Here are 14 crystals that contain hafnium with their mean nearest-neighbour distance and density. None of these numbers were measured. They come from MACE-MPA-0 calculations run in MACE. One column needs no calculation. The mean atomic mass comes straight from the formula.

```
crystal        structure  mean nearest-neighbour distance (Å)  mean atomic mass (u)  density (g/cm³)
Hf3Zn               Pmm2                                2.996                150.21            12.18
Hf3Ti             P4/mmm                                3.038                145.83            11.55
Hf2P               P-62m                                2.693                129.32            12.03
Hf4BNO2             P2/m                                2.267                 96.35            12.99
HfSiGeSe6             P2                                2.366                 83.67             3.58
ZrHf4Pb5O15         Cmm2                                2.151                 83.25             9.40
HfTiNi2Si2         P-4m2                                2.442                 66.65             7.28
Ba3Hf2TiO9        P4/mmm                                2.220                 64.06             7.43
Rb2HfCl6           Fm-3m                                2.735                 62.46             3.26
Hf2Ti3N5            R-3m                                2.172                 57.06             9.05
HfTi3Si4            Pmmm                                2.623                 54.30             5.92
Hf2TiNbO8           Cmm2                                2.018                 52.15             7.10
Zr3HfO8             C2/m                                2.211                 48.35             7.10
HfSi2Ge4SnO16         Cm                                1.877                 37.49             6.25
```

As a rule, the mean atomic mass goes up with the density. It is a tendency, not a law. Hf2Ti3N5 and HfSiGeSe6 go against the trend. The density is 9.05 g/cm³ for Hf2Ti3N5 and 3.58 g/cm³ for HfSiGeSe6. But the mean atomic mass is 57.06 u for Hf2Ti3N5 and 83.67 u for HfSiGeSe6, so it is lower for Hf2Ti3N5.

The atoms of HfSiGeSe6 are heavier than those of Hf2Ti3N5. Yet HfSiGeSe6 is the less dense of the two. The reason is space. Each atom of HfSiGeSe6 takes up 38.82 Å³, against 10.47 Å³ in Hf2Ti3N5. The 4 crystals that contain silicon have a mean density of 5.76 g/cm³. The others average 9.21 g/cm³. The density ranges from 3.26 g/cm³ for Rb2HfCl6 up to 12.99 g/cm³ for Hf4BNO2.